A table of Poisson's ratio, lattice parameter a and transverse speed of sound for crystals of space group Pc that contain sulfur

The table below lists the Poisson's ratio, lattice parameter a and transverse speed of sound of 7 crystals of space group Pc that contain sulfur, all calculated with MACE-MPA-0 in MACE 0.3.16.

| crystal | Poisson's ratio | a (Å) | transverse speed of sound (km/s) |
|---|---|---|---|
| Fe2GeSeS2 | 0.185 | 5.720 | 3.76 |
| Fe2SbAsS2 | 0.218 | 5.896 | 3.66 |
| ZrVS4 | 0.345 | 6.033 | 2.66 |
| HfTiS4 | 0.269 | 5.970 | 2.62 |
| Li2MgSnS4 | 0.289 | 6.499 | 2.54 |
| HfVS4 | 0.269 | 6.016 | 2.22 |
| Ga2Cu2Te3S | 0.304 | 7.268 | 2.02 |

The lattice parameter a is largest for Ga2Cu2Te3S (7.268 Å) and smallest for Fe2GeSeS2 (5.720 Å). The lattice parameter a follows the Poisson's ratio fairly well here. In most pairs of crystals, the one with the higher Poisson's ratio also has the larger lattice parameter a. Not every pair follows this pattern. Compare ZrVS4 and Li2MgSnS4: ZrVS4 has the higher Poisson's ratio, 0.345 to 0.289, and still its lattice parameter a, 6.033 Å, is smaller than the 6.499 Å of Li2MgSnS4.

It should be kept in mind that these calculations cannot show whether each crystal can be made. Some exist only on paper.